**Films with (100) faces that contain ruthenium compared by mean nearest-neighbour distance and surface energy**

Listed below are 9 films with (100) faces that contain ruthenium with their mean nearest-neighbour distance and surface energy, each worked out in the unnamed code with PBEsol.

| crystal | crystal structure | film | mean nearest-neighbour distance (Å) | surface energy (J/m²) |
|---|---|---|---|---|
| Al3CoRu2(100) | Cmmm | 8.3 Å | 2.509 | 2.55 |
| IrRu(100) | C2/m | 17.5 Å | 2.643 | 2.80 |
| In3Ru(100) | P4_2/mnm | 7.0 Å | 2.653 | 1.50 |
| V2CoRuGe2(100) | Pmn2_1 | 3.8 Å | 2.319 | 1.98 |
| SrRu2As2(100) | I4/mmm | 6.2 Å | 2.555 | 1.57 |
| PtRu3(100) | Imm2 | 4.1 Å | 2.469 | 3.12 |
| RuB2(100) | Pmmn | 8.6 Å | 1.882 | 2.90 |
| YRu2P2(100) | I4/mmm | 8.0 Å | 2.419 | 2.15 |
| RuWO4(100) | P-42_1m | 7.1 Å | 1.881 | 1.52 |

The mean nearest-neighbour distance does not follow the surface energy in any obvious way across this set of crystals. No crystal here goes above the mean nearest-neighbour distance of In3Ru(100), which is 2.653 Å, or below that of RuWO4(100), which is 1.881 Å. With surface energy values of 1.50 J/m² and 1.52 J/m², In3Ru(100) and RuWO4(100) are hard to tell apart, but their mean nearest-neighbour distance of 2.653 Å and 1.881 Å sets them clearly apart.